### Crystals that contain platinum compared by formation energy and net spin moment per atom

The table below lists the formation energy and net spin moment per atom of 9 crystals that contain platinum, all calculated with PBEsol in GPAW.

| crystal | formation energy (eV/atom) | net moment per atom (μB) |
|---|---|---|
| Co2PtMo (I4/mmm) | 0.0135 | 0.000 |
| Mn3PtF8 (P-42m) | -1.6725 | 0.250 |
| FeNi2Pt12 (I4/m) | -0.0613 | 0.438 |
| PtRu7 (Im-3m) | 0.6266 | 0.454 |
| FeCoPt2 (Pmm2) | -0.1396 | 1.331 |
| Fe2Co3Pt3 (Fmmm) | -0.1059 | 1.478 |
| FeCoPt (C2/m) | -0.0364 | 1.584 |
| Fe2CoPt (Pmm2) | -0.0697 | 1.816 |
| Mn2PdPt (F-43m) | 0.0940 | 1.901 |

Of all the crystals listed, Mn2PdPt has the largest net spin moment per atom and Co2PtMo the smallest net spin moment per atom: 1.901 μB and 0.000 μB, respectively. In this set, knowing the formation energy doesn't tell you much about the net spin moment per atom. The mean net spin moment per atom is 1.329 μB among the 5 crystals that contain iron and 0.651 μB among the remaining ones.